Using GPAW at the GLLB-SC level, we computed the minimum direct gap and effective electron mass of 18 crystals that contain indium. The table collects these results. The structures used here were not relaxed with the same method: they had been relaxed with r2SCAN beforehand. The mean atomic mass is included for comparison. It is taken from the formula and does not depend on the calculations.

```
crystal	minimum direct gap (eV)	electron mass (mₑ)	mean atomic mass (u)
ScAlGaInAs4 (Pm)	1.21	0.10	70
AlInHgTe2S2 (C2)	1.58	0.18	95
In2Se3 (Pnma)	1.89	0.18	93
InCuO2 (R-3m)	2.01	0.43	53
MgIn4HgS8 (F-43m)	2.17	0.13	67
RbIn2AgBr8 (P-1)	2.19	0.42	89
In2O3 (Fdd2)	2.20	0.22	56
Al3InAs2P2 (Pmm2)	2.34	0.31	51
GaInSeS (Pmn2_1)	2.63	0.44	74
Al5InN6 (P3m1)	2.69	0.44	28
Cs2KInI6 (Fm-3m)	2.71	0.41	118
InS (Pnnm)	2.74	0.39	73
ScInCu2O4 (C2/m)	2.83	0.51	44
Sr2VInO6 (Fm-3m)	3.23	3.32	44
Al2InN3 (Cmc2_1)	3.82	0.29	35
Cs2InAgF6 (Fm-3m)	5.11	0.50	60
Sc3InO6 (Pm)	5.33	0.57	35
Li3InF6 (Fm-3m)	9.67	0.85	25
```

The effective electron mass is largest for Sr2VInO6, at 3.32 mₑ, and smallest for ScAlGaInAs4, at 0.10 mₑ. Compare the effective electron mass with the minimum direct gap: where one is larger, the other is usually larger too. A counterexample is found in GaInSeS and Al2InN3: 0.44 mₑ against 0.29 mₑ in effective electron mass, so GaInSeS has the larger effective electron mass, but 2.63 eV against 3.82 eV in minimum direct gap, so its minimum direct gap is smaller. The 5 crystals that contain oxygen have a mean effective electron mass of 1.01 mₑ, the others one of 0.36 mₑ.

Whether all of these crystals can be made is not something these calculations can show, and some of them exist only on paper.